## Computed shear modulus and Poisson's ratio for crystals of space group P31m

We calculated the shear modulus and Poisson's ratio of 13 crystals of space group P31m with MACE-MPA-0 in MACE and list the results below. Some of the crystals considered exist only on paper, and calculations of this kind cannot show whether all of them can be made.

```
crystal,shear modulus (GPa),Poisson's ratio
Mg3Si2GeSb6,6,0.4182
Mg3Si2GeP6,16,0.3644
Mg3Si2GeAs6,13,0.3626
Mg3Si2GeN6,45,0.3434
Mg6Te5Se,13,0.3384
Mg6TeSe5,17,0.3333
Si8GeSn3,32,0.2979
Ti5SiC6,83,0.2955
AlGa3In2Sb6,23,0.2890
Zn3Be3Te2Se3S,30,0.2874
SiGe8Sn3,31,0.2849
Zn3Be3TeSe3S2,34,0.2823
Ga6PN5,70,0.2448
```

Crystals with a higher shear modulus tend to have a lower Poisson's ratio. Mg3Si2GeN6 is an exception: its shear modulus is higher than that of AlGa3In2Sb6 (45 GPa against 23 GPa), yet its Poisson's ratio is higher (0.3434 against 0.2890). Mg3Si2GeSb6 has the highest Poisson's ratio in the table, at 0.4182, and Ga6PN5 the lowest, at 0.2448. Of the crystals listed, 6 contain magnesium. Their Poisson's ratio averages 0.3600, that of the others 0.2831.